Table of formation energies for crystals that contain tin

The values in the following table are the formation energies of 11 crystals that contain tin. I obtained them from PBEsol calculations carried out in GPAW. I did not calculate the mean atomic mass: it follows from the formula alone.

| crystal | structure | formation energy (eV/atom) | mean atomic mass (u) |
|---|---|---|---|
| LuRe6Sn6 | P6/mmm | 0.214 | 154 |
| CeAuSn | P6_3mc | −0.722 | 152 |
| SnPb3TeSe2S | Fmm2 | −0.450 | 132 |
| SnPb4Te2S3 | C2/m | −0.431 | 130 |
| NiAgPdSn | P4/nmm | −0.248 | 98 |
| Rh3Sn2S2 | R-3m | −0.554 | 87 |
| HfSnSe2S2 | P1 | −0.804 | 87 |
| SnC | P6_3mc | 0.740 | 65 |
| Ge3SnS4 | Pm | −0.326 | 58 |
| Sr2TiSnS6 | P-3m1 | −1.273 | 53 |
| Ge2SnC3 | Cm | 0.548 | 50 |

The mean atomic mass does not follow the formation energy in any clear way here. Of the crystals listed, SnC has the highest formation energy, 0.740 eV/atom, and Sr2TiSnS6 the lowest, −1.273 eV/atom. I compared the 6 crystals that contain sulfur with the remainder. Their mean formation energy is −0.640 eV/atom, that of the others 0.106 eV/atom.